**Table of degree of spin polarisation near the Fermi level, density of states near the Fermi level and maximum atomic spin moment for crystals that contain manganese**

Calculated degree of spin polarisation near the Fermi level, density of states near the Fermi level and maximum atomic spin moment for 18 crystals that contain manganese. Method: PBEsol. Code: CP2K.

```
crystal            degree of spin polarisation (%)  DOS within 0.2 eV of the Fermi level (states/eV per atom)  max. spin moment of an atom (μB)
Mn3BN3 (P4/mmm)                               0.92                                                      0.556                              3.08
MnCo2Si (Heusler)                            99.89                                                      0.299                              3.19
Mn3Ni2Pt (Cmmm)                              33.74                                                      0.541                              3.74
MnFeAs (P-62m)                               50.72                                                      0.563                              3.11
MnFeNi2 (Pmmm)                               32.34                                                      1.247                              2.37
SrMn2Sb2 (P-3m1)                             54.17                                                      1.196                              3.75
MnPd2Ge (Heusler)                             7.16                                                      0.483                              4.11
MnNi (CsCl type)                             59.57                                                      0.731                              3.70
Nb2MnSi6 (C222)                              57.77                                                      0.254                              1.12
Ti2MnCN2 (P3m1)                               3.67                                                      0.533                              2.01
Mn3Zn4Mo (P4/mmm)                            13.27                                                      0.520                              3.32
MnFe2Co (P4mm)                               54.69                                                      0.692                              2.66
MnHgSe2 (P3m1)                               49.85                                                      0.023                              4.78
Mn2GaB (Pmn2_1)                              16.08                                                      0.465                              2.38
SrMn2As2 (P-3m1)                             15.37                                                      0.768                              2.86
CaMnB4C4 (P4/m)                               6.88                                                      0.107                              4.49
MnFe2Ni2Pd (Cm)                              44.85                                                      0.693                              3.61
MnNi6Pt (P4/mmm)                             43.42                                                      1.405                              3.38
```

Density of states near the Fermi level shows no clear dependence on maximum atomic spin moment in these rows. Largest value of density of states near the Fermi level is for MnNi6Pt (1.405 states/eV per atom). Smallest is for MnHgSe2 (0.023 states/eV per atom).